## Results for crystals of two elements: density and minimum optical phonon frequency

For 9 crystals of two elements, the density and minimum optical phonon frequency were calculated with Tersoff using LAMMPS, and the table gives the results.

```
crystal  structure  density (g/cm³)  min. optical phonon at Γ (cm⁻¹)
GaAs          Pa-3             5.76                               49
Si3Ge        P-6m2             3.16                               86
GaAs      wurtzite             5.32                               96
SiGe      wurtzite             3.93                              126
Si3Ge         P2/m             3.16                              133
Si7Ge        P-4m2             2.75                              135
Si7Ge         Pmm2             2.75                              137
SiGe2         C2/m             4.42                              142
Si11Ge          C2             2.61                              167
```

The highest minimum optical phonon frequency in the table belongs to Si11Ge, at 167 cm⁻¹, and the lowest to GaAs (Pa-3), at 49 cm⁻¹. As the density increases, the minimum optical phonon frequency mostly decreases. Compare SiGe2 with Si3Ge (P-6m2): the density is 4.42 g/cm³ against 3.16 g/cm³, while the minimum optical phonon frequency is 142 cm⁻¹ against 86 cm⁻¹, so SiGe2 has the higher minimum optical phonon frequency despite the higher density.